We calculated the density and volume per atom of 12 crystals that contain tellurium with PBE. The calculations were run in GPAW. The results are in the table. Volumes from PBE are usually a bit larger than measured. This makes the densities slightly too low.

| crystal | density (g/cm³) | volume per atom (Å³) |
|---|---|---|
| Pb3TeSe2 (C2/c) | 7.93 | 31.66 |
| Ni4Te3Se (P-6m2) | 8.15 | 17.74 |
| Li3TlTeSe2 (P4/mmm) | 4.48 | 27.05 |
| MgPb2Te2Se (I4mm) | 6.95 | 30.76 |
| Zn4Te3Se (R3m) | 5.40 | 27.80 |
| KLiTe (P4/nmm) | 3.17 | 30.35 |
| KLiTe2 (P6_3/mmc) | 3.49 | 35.81 |
| K2Te (antifluorite) | 2.47 | 46.05 |
| LiGaTe2 (R-3m) | 5.52 | 24.97 |
| CsLiTe2 (P6_3/mmc) | 3.94 | 41.60 |
| W5Te8 (P-3m1) | 10.21 | 24.26 |
| MnCd4Te5 (Imm2) | 5.44 | 34.90 |

There is a trend in the table. Crystals with a higher density tend to have a smaller volume per atom. An exception is Pb3TeSe2. Its density is higher than that of Li3TlTeSe2, at 7.93 g/cm³ against 4.48 g/cm³. Its volume per atom is larger, though, at 31.66 Å³ against 27.05 Å³. Why is Pb3TeSe2 denser than Li3TlTeSe2 if its atoms take more space? Its atoms are heavier on average. The mean atomic mass of Pb3TeSe2 is 151.19 u, and that of Li3TlTeSe2 is 72.96 u. The same happens with MnCd4Te5 and KLiTe. MnCd4Te5 has a higher density than KLiTe, 5.44 g/cm³ compared with 3.17 g/cm³. Its volume per atom is larger, though: 34.90 Å³ compared with 30.35 Å³. The atoms of MnCd4Te5 take up more room than those of KLiTe. Even so, MnCd4Te5 is denser. This is because its atoms are heavier, with a mean mass of 114.26 u against 57.88 u.